### Computed density, mean nearest-neighbour distance and lattice parameter b across crystals of space group C222 that contain oxygen

This table contains 12 crystals of space group C222 that contain oxygen and their density, mean nearest-neighbour distance and lattice parameter b, each calculated with SevenNet-0+D3(BJ) in SevenNet 0.13.0.

| crystal | density (g/cm³) | mean nearest-neighbour distance (Å) | b (Å) |
|---|---|---|---|
| Ti2SiO6 | 2.28 | 1.71 | 9.3322 |
| TiSi2O6 | 2.33 | 1.65 | 9.4491 |
| Si2CO6 | 2.58 | 1.49 | 8.1620 |
| Ti2SnO6 | 2.72 | 1.83 | 10.1776 |
| SiC2O6 | 2.74 | 1.41 | 8.1236 |
| Si2GeO6 | 2.82 | 1.63 | 9.0606 |
| Ge2SnO6 | 3.62 | 1.76 | 9.8039 |
| ZrHfTi2O8 | 5.26 | 1.99 | 10.1692 |
| Zr2HfTiO8 | 5.40 | 2.02 | 10.4767 |
| ZrHfSi2O8 | 5.40 | 1.84 | 9.8727 |
| ZrHfGe2O8 | 5.94 | 1.94 | 10.0723 |
| HfSn3O8 | 6.54 | 2.06 | 10.4592 |

The lattice parameter b ranges from 8.1236 Å for SiC2O6 to 10.4767 Å for Zr2HfTiO8. Crystals with a larger mean nearest-neighbour distance tend to have a larger lattice parameter b. ZrHfGe2O8 and Ti2SnO6 run against this tendency: ZrHfGe2O8 has the larger mean nearest-neighbour distance (1.94 Å against 1.83 Å), yet its lattice parameter b is smaller (10.0723 Å against 10.1776 Å). The 6 crystals that contain silicon have a mean lattice parameter b of 9.0000 Å, the others one of 10.1931 Å.